A table of point defects in crystals that contain zirconium with their distance to the site's neighbours, change in volume per atom and density of states near the Fermi level

Below are the distance to the site's neighbours, change in volume per atom and density of states near the Fermi level of 16 point defects in crystals that contain zirconium. We calculated them with r2SCAN, using the unnamed code.

```
crystal      crystal structure                      defect  mean distance to neighbours (Å)  change in volume (%)  DOS within 0.4 eV of the Fermi level (states/eV per atom)
Ba3ZrNb2O9               P-3m1                    16.7% Bi                             2.27                   3.3                                                      0.189
ZrHfCN                     R3m                    12.5% Pb                             2.49                   2.4                                                      0.227
Zr5C3N2                   R-3m  Ti-doped, cell of 30 atoms                             2.27                  −1.3                                                      0.230
ZrSi2                     Cmcm                      25% Ge                             2.74                   2.2                                                      0.238
Zr2Hf3N5                  R-3m   C-doped, cell of 30 atoms                             2.25                   0.6                                                      0.287
Zr3NbC2N2                 R-3m  Ta-doped, cell of 32 atoms                             2.25                  −0.1                                                      0.298
Zr4HfTiN6                   Cm   S-doped, cell of 36 atoms                             2.45                   2.9                                                      0.304
ZrN                  rock salt   O-doped, cell of 32 atoms                             2.39                   0.2                                                      0.311
Zr4CN3                    Pmmm  Se-doped, cell of 32 atoms                             2.54                   3.7                                                      0.315
Zr2W2C3                    R3m   B-doped, cell of 28 atoms                             2.28                   0.6                                                      0.350
Zr2InN                P6_3/mmc   C-doped, cell of 32 atoms                             2.29                   0.6                                                      0.388
ZrPd7As2                I4/mmm  Pt-doped, cell of 30 atoms                             2.84                   0.1                                                      0.417
Zr5Si3                P6_3/mcm  Ta-doped, cell of 32 atoms                             2.77                  −1.0                                                      0.481
ZrHfTi2W8                 P3m1                      25% Nb                             3.14                   0.2                                                      0.508
Zr3Ti3SiGe2              P-62m  As-doped, cell of 54 atoms                             2.81                  −0.1                                                      0.632
YZr2Ti                    P3m1                    16.7% Lu                             3.21                   1.7                                                      1.181
```

The highest density of states near the Fermi level belongs to YZr2Ti with 16.7% Lu, with 1.181 states/eV per atom. The lowest density of states near the Fermi level belongs to Ba3ZrNb2O9 with 16.7% Bi, with 0.189 states/eV per atom. Crystals with a higher density of states near the Fermi level tend to have a larger distance to the site's neighbours as well. The rule is not strict.

Compare B-doped Zr2W2C3 and ZrSi2 with 25% Ge. B-doped Zr2W2C3 has the higher density of states near the Fermi level, 0.350 states/eV per atom against 0.238 states/eV per atom. But its distance to the site's neighbours, 2.28 Å, is smaller than the 2.74 Å of ZrSi2 with 25% Ge. 4 crystals in the table contain titanium. Their mean density of states near the Fermi level is 0.656 states/eV per atom. The rest average 0.311 states/eV per atom.